## Crystals of three elements: calculated Young's modulus and elastic constant C44

For 13 crystals of three elements, the Young's modulus and elastic constant C44 were computed with r2SCAN+D3(BJ)-ATM. The program used was the unnamed code. The table summarises the results.

| crystal | structure | Young's modulus (GPa) | C44 (GPa) |
|---|---|---|---|
| ZrTiS4 | P-3m1 | 65 | 11 |
| LiAlO2 | R-3m | 287 | 74 |
| Mg2SnO4 | spinel | 190 | 106 |
| HfTiS4 | P-3m1 | 66 | 11 |
| Ga3Sb2As | I-4m2 | 95 | 48 |
| Ga3Sb2P | I-4m2 | 100 | 50 |
| GeSeS | P3m1 | 58 | 9 |
| La3Te2S | I4/mmm | 78 | 18 |
| Zn2SeS | P-4m2 | 86 | 45 |
| TiSiO4 | F-43m | 76 | 36 |
| K2PdC2 | P-3m1 | 44 | 6 |
| In2SeS | P3m1 | 39 | 9 |
| LiAuO | I4/mmm | 72 | 16 |

The Young's modulus ranges from 39 GPa for In2SeS to 287 GPa for LiAlO2. In most cases, a crystal whose elastic constant C44 is higher also has a Young's modulus that is higher.

The tendency does not hold for every pair. Compare Mg2SnO4 and LiAlO2: Mg2SnO4 has the higher elastic constant C44 (106 GPa against 74 GPa), while its Young's modulus is lower (190 GPa against 287 GPa). Of the crystals in the table, 4 contain oxygen. Their mean Young's modulus is 156 GPa, whereas the remaining crystals have a mean of 70 GPa.